### Point defects in crystals that contain phosphorus: distance to the site's neighbours and change in volume per atom

In this section we turn to 8 point defects in crystals that contain phosphorus, whose distance to the site's neighbours and change in volume per atom were calculated with PBE using GPAW and are set out in the table below.

```
crystal    crystal structure                                                              defect  mean distance to neighbours (Å)  change in volume (%)
CoP3                    Im-3                                          Ir-doped, cell of 32 atoms                             2.33                   1.9
AlP              zinc blende                                          Ge-doped, cell of 54 atoms                             2.40                  -0.2
Zn2PBr                   R3m  Si-doped, +1% biaxial strain in the (0001) plane, cell of 28 atoms                             2.36                   1.4
In2AsP                  P3m1                                          Ge-doped, cell of 36 atoms                             2.51                  -0.7
Cs2Rb2PCl               R-3m                                           S-doped, cell of 24 atoms                             3.57                  -1.8
In2BAs2P               I-4m2                                          Fe-doped, cell of 30 atoms                             2.48                   1.7
LaFe4P12                Im-3                                                              25% Mn                             2.33                   1.8
Al5AsP4                  R3m                                           S-doped, cell of 30 atoms                             2.46                  -0.3
```

The distance to the site's neighbours broadly moves against the change in volume per atom, so that crystals whose change in volume per atom is larger tend to have a distance to the site's neighbours that is smaller. A departure from this tendency is seen for Fe-doped In2BAs2P and Ge-doped AlP. Of the two, Fe-doped In2BAs2P has the larger change in volume per atom, 1.7 % compared with -0.2 %, whereas its distance to the site's neighbours, 2.48 Å, is larger than the 2.40 Å of Ge-doped AlP.